## Calculated mean nearest-neighbour distance and degree of spin polarisation near the Fermi level of crystals of space group P3m1 that contain carbon

The following table holds calculated mean nearest-neighbour distance and degree of spin polarisation near the Fermi level for 11 crystals of space group P3m1 that contain carbon. The calculations used PBEsol and were run in VASP 6.6.1.

| crystal | mean nearest-neighbour distance (Å) | degree of spin polarisation (%) |
|---|---|---|
| Ti4MoAs4C | 2.4666 | 3 |
| Ti2Sn2Pb3C3 | 2.3239 | 23 |
| Ti2Ta3Sn2C3 | 2.2167 | 28 |
| TiWCN | 2.1588 | 5 |
| Zr3V3C4 | 2.1239 | 23 |
| Ti4WCN4 | 2.1170 | 19 |
| HfCrC | 2.0772 | 21 |
| EuSiCO | 1.9872 | 69 |
| VFeC | 1.9277 | 2 |
| VSiC2 | 1.9024 | 7 |
| VSi4C5 | 1.8890 | 12 |

The degree of spin polarisation near the Fermi level ranges from 2 % for VFeC to 69 % for EuSiCO. No tendency connects the degree of spin polarisation near the Fermi level with the mean nearest-neighbour distance among these crystals. Not all of the crystals considered here are known to be obtainable, since calculations of this kind cannot decide the question, and some exist only on paper.